Crystals of four elements: formation energy, mean nearest-neighbour distance and density of states near the Fermi level

I computed formation energy, mean nearest-neighbour distance and density of states near the Fermi level for 17 crystals of four elements with r2SCAN, using VASP. The results are in the table.

```
crystal      structure  formation energy (eV/atom)  mean nearest-neighbour distance (Å)  DOS within 0.2 eV of the Fermi level (states/eV per atom)
Si2GeSnC2        I-4m2                      0.4216                                 2.08                                                       0.08
InFeAsN           P3m1                      0.2039                                 2.09                                                       0.49
HfTiMo2N4         Pmm2                     -1.1945                                 2.15                                                       0.23
SrCaTa2O6       P4/mmm                     -3.0932                                 2.17                                                       0.24
TiTaNbN3          Amm2                     -1.4265                                 2.19                                                       0.48
TaSi3Ge3C         P3m1                      0.1828                                 2.22                                                       0.26
ZrHf2CN2          I4mm                     -1.7639                                 2.27                                                       0.24
NiPt2RuSi4          Pm                     -0.6535                                 2.37                                                       0.34
NiPdPt2Si4          Pm                     -0.5931                                 2.37                                                       0.27
CoCu2PbSe4       I-42m                     -0.3131                                 2.43                                                       0.33
Co2Pd2Si5Ge       P4mm                     -0.0281                                 2.50                                                       0.47
Al4NiPt2Ir        Cmmm                     -0.9275                                 2.55                                                       0.33
Ca2YPC          P4/mmm                     -0.5896                                 2.61                                                       0.11
Rb2ZnCoCl6       P-3m1                     -1.6005                                 2.65                                                       0.54
AlAgPtRh          Pmmm                     -0.4146                                 2.71                                                       0.70
Cs2AlTlCl6      P4/mmm                     -1.6824                                 2.76                                                       0.08
SrCaSn2Se6      P4/mmm                     -0.7545                                 2.83                                                       0.46
```

Sorting by formation energy gives no clear order in the mean nearest-neighbour distance.